# Films with (10-10) faces: minimum direct gap and ionisation energy

Below are 11 films with (10-10) faces with their minimum direct gap and ionisation energy. We computed them with LDA, using CP2K. Before the calculations, the structures were relaxed with r2SCAN.

```
crystal            crystal structure              film  minimum direct gap (eV)  ionisation energy (eV)
ZrSiC2(10-10)                 P6_3mc            14.2 Å                    0.336                     3.5
Ge3Sn(10-10)                   P-3m1   7.2 Å, H-capped                    0.651                     4.2
Mg3Se2S(10-10)                 P-3m1            13.1 Å                    0.597                     4.6
InSb(10-10)                 wurtzite            15.9 Å                    0.287                     4.7
MgS(10-10)                    P6_3mc             3.5 Å                    0.999                     4.8
AlGaInAs3(10-10)              P6_3mc            10.6 Å                    0.765                     4.9
SiC(10-10)                    P6_3mc  10.7 Å, H-capped                    2.614                     4.9
MgO(10-10)                  wurtzite            14.3 Å                    2.806                     5.5
Cs2MgCdBr6(10-10)              P-3m1            13.1 Å                    3.204                     6.0
Al5GaN6(10-10)                  P31m            14.1 Å                    3.034                     6.0
MgTe(10-10)                 wurtzite            11.9 Å                    2.294                     6.1
```

Where the minimum direct gap is larger, the ionisation energy is usually higher too. The trend fails for Ge3Sn(10-10) and InSb(10-10). Ge3Sn(10-10) has the larger minimum direct gap of the two, 0.651 eV against 0.287 eV. Still, its ionisation energy is lower, at 4.2 eV against 4.7 eV. This also happens for MgO(10-10) and MgTe(10-10). MgO(10-10) has the larger minimum direct gap, 2.806 eV compared with 2.294 eV. Still, the ionisation energy of MgO(10-10) is lower, 5.5 eV compared with 6.1 eV. Of all crystals here, MgTe(10-10) has the highest ionisation energy (6.1 eV) and ZrSiC2(10-10) the lowest ionisation energy (3.5 eV).